The table lists the work function and density of states near the Fermi level of 7 films that contain scandium, all calculated with LDA in VASP 6.6.1. The crystal structures had been relaxed with PBE before these calculations.

| crystal | crystal structure | film | work function (eV) | DOS within 0.2 eV of the Fermi level (states/eV per atom) |
|---|---|---|---|---|
| SrSc2HfGe2(100) | I4mm | 8.5 Å | 2.820 | 1.136 |
| LiSc2Ga2(100) | P4/mbm | 13.7 Å | 3.697 | 1.019 |
| ScTaFeCo(110) | P4mm | 8.7 Å | 4.345 | 0.788 |
| ScGa(110) | CsCl type | 14.2 Å | 4.040 | 0.704 |
| Mg2ScAu(0001) | – | 8 Å, Sc at the surface | 2.683 | 0.687 |
| ScGe(010) | Cmcm | 10.1 Å | 3.122 | 0.612 |
| Sc2BC2(110) | I4/mmm | 4.7 Å | 3.397 | 0.496 |

In these data, the work function does not follow the density of states near the Fermi level in any clear way. The density of states near the Fermi level is highest for SrSc2HfGe2(100) at 1.136 states/eV per atom and lowest for Sc2BC2(110) at 0.496 states/eV per atom.